Computed outward shift of the neighbours, maximum shift of a host atom and defect formation energy across lithium vacancies

The table below lists outward shift of the neighbours, maximum shift of a host atom and defect formation energy for 17 lithium vacancies. All values were calculated with MACE-MPA-0+D3(BJ) in MACE 0.3.16.

| crystal | crystal structure | defect | mean outward shift of neighbours (Å) | max. shift of a host atom (Å) | defect formation energy (eV) |
|---|---|---|---|---|---|
| LiH2N | I-4 | Li vacancy (4-fold site), cell of 31 atoms | 0.13 | 0.408 | 2.2 |
| LiHO | – | Li vacancy, sheet, cell of 23 atoms | 0.15 | 0.291 | 4.3 |
| Li4Cd2SiGeO8 | Pm | Li vacancy (site 1 of 2), cell of 31 atoms | 0.15 | 0.194 | 4.7 |
| Li4TaAlO6 | Amm2 | Li vacancy (5-fold site), cell of 35 atoms | 0.11 | 0.173 | 3.9 |
| LiBr | I4/mmm | Li vacancy, +2% biaxial strain in the (001) plane, cell of 31 atoms | 0.07 | 0.162 | -0.1 |
| LiH2BrO | Cmcm | Li vacancy (2-fold site), cell of 39 atoms | 0.14 | 0.151 | 4.0 |
| NaLiNb2O6 | R3 | Li vacancy, cell of 39 atoms | 0.11 | 0.144 | 4.5 |
| LiInO2 | I4_1/amd | Li vacancy, +1.2% biaxial strain in the (001) plane, cell of 31 atoms | 0.12 | 0.136 | 3.9 |
| LiBiBr2Cl2 | Cmmm | Li vacancy, cell of 23 atoms | 0.08 | 0.136 | 3.7 |
| LiCu3O2 | R-3m | Li vacancy, cell of 23 atoms | -0.13 | 0.130 | 2.5 |
| Li2NbBiO6 | R-3 | Li vacancy, cell of 39 atoms | 0.07 | 0.121 | 4.6 |
| LiH | R-3m | Li vacancy, −2.4% biaxial strain in the (111) plane, cell of 53 atoms | 0.11 | 0.111 | 0.5 |
| Li2TaNbO6 | R3 | Li vacancy (site 2 of 2), cell of 39 atoms | 0.09 | 0.109 | 4.4 |
| LiCl | Immm | Li vacancy, −2% biaxial strain in the (110) plane, cell of 31 atoms | 0.10 | 0.106 | 4.5 |
| Li2AlInS4 | I-4 | Li vacancy (site 2 of 2), cell of 31 atoms | -0.09 | 0.105 | 3.3 |
| LiTaO3 | R3c | Li vacancy, cell of 39 atoms | 0.08 | 0.098 | 3.8 |
| Li3As | P6/mmm | Li vacancy (2-fold site), cell of 31 atoms | -0.07 | 0.071 | 0.8 |

In this set, the maximum shift of a host atom spans 0.071 Å (the Li vacancy in Li3As) to 0.408 Å (the Li vacancy in LiH2N). The outward shift of the neighbours and the maximum shift of a host atom broadly rise together: where the outward shift of the neighbours is larger, the maximum shift of a host atom is mostly larger. The Li vacancy in LiH and the Li vacancy in LiBr go against this trend: the Li vacancy in LiH has the larger outward shift of the neighbours of the two (0.11 Å against 0.07 Å), yet its maximum shift of a host atom is smaller (0.111 Å against 0.162 Å). For the 4 crystals that contain hydrogen, the maximum shift of a host atom averages 0.240 Å. The other crystals average 0.130 Å.